The table lists the Poisson's ratio, band gap and shear modulus of 6 crystals of space group Im-3m, which I calculated with LDA in VASP.

```
crystal,Poisson's ratio,band gap (eV),shear modulus (GPa)
Ba4Zr3HfO12,0.249,3.19,107
Cs3KCl4,0.261,4.64,14
CsK3Cl4,0.265,4.85,15
Al3Ni4Ge,0.335,0.00,70
AlNi4Ge3,0.407,0.00,34
Se3S,0.430,0.00,13
```

As a tendency, the crystals whose Poisson's ratio is higher have a smaller band gap. Compared with Ba4Zr3HfO12, CsK3Cl4 has a higher Poisson's ratio (0.265 against 0.249) and still a band gap that is larger (4.85 eV against 3.19 eV).

With LDA, calculated band gaps usually come out smaller than measured values.